Crystals of space group Cm: mean nearest-neighbour distance and density

I ran 8 crystals of space group Cm through UPET at the PET-OMAD-S level. The table gives their mean nearest-neighbour distance and density. The mean atomic mass follows from the formula alone. The calculations don't give it.

| crystal | mean nearest-neighbour distance (Å) | mean atomic mass (u) | density (g/cm³) |
|---|---|---|---|
| W3Si5Ge | 2.598 | 84.95 | 10.349 |
| GaIn3As4 | 2.546 | 89.23 | 5.524 |
| Si7Sn5 | 2.476 | 65.85 | 4.301 |
| Si5Ge | 2.351 | 35.51 | 2.688 |
| Ga2AsN | 2.086 | 57.09 | 5.872 |
| Ta5NbN6 | 2.078 | 90.14 | 13.294 |
| V2W2B3C | 2.029 | 64.25 | 11.354 |
| YAl3N4 | 1.932 | 28.23 | 3.847 |

Crystals with a higher mean atomic mass mostly have a higher density as well. It's a tendency, not a rule. It doesn't hold for every pair. GaIn3As4 has a mean atomic mass of 89.23 u and V2W2B3C one of 64.25 u. Still, the density of GaIn3As4 (5.524 g/cm³) is lower than that of V2W2B3C (11.354 g/cm³). Why is GaIn3As4 less dense than V2W2B3C with heavier atoms? Its atoms take up more room, 26.826 Å³ against 9.397 Å³. Of all these crystals, Ta5NbN6 has the highest density and Si5Ge the lowest. The values are 13.294 g/cm³ and 2.688 g/cm³.